**Crystals of space group P6_3/mmc: heat capacity at 300 K and Debye temperature**

The table below lists the heat capacity at 300 K and Debye temperature of 8 crystals of space group P6_3/mmc, which we calculate with PBEsol in VASP 6.6.1.

| crystal | isobaric heat capacity at 300 K (J/(K·mol of atoms)) | elastic Debye temperature (K) |
|---|---|---|
| RbAuTe | 25 | 151.2 |
| BaAgSb | 25 | 217.6 |
| BaLiP | 23 | 317.6 |
| InCuO2 | 20 | 336.2 |
| Cu | 24 | 368.9 |
| Li2CuAs | 23 | 414.3 |
| MoC | 18 | 504.2 |
| Si | 20 | 620.3 |

The Debye temperature and the heat capacity at 300 K largely run against each other: a higher Debye temperature usually comes with a lower heat capacity at 300 K. Compared with InCuO2, Li2CuAs has a higher Debye temperature, 414.3 K against 336.2 K, but a heat capacity at 300 K that is higher, 23 J/(K·mol of atoms) against 20 J/(K·mol of atoms).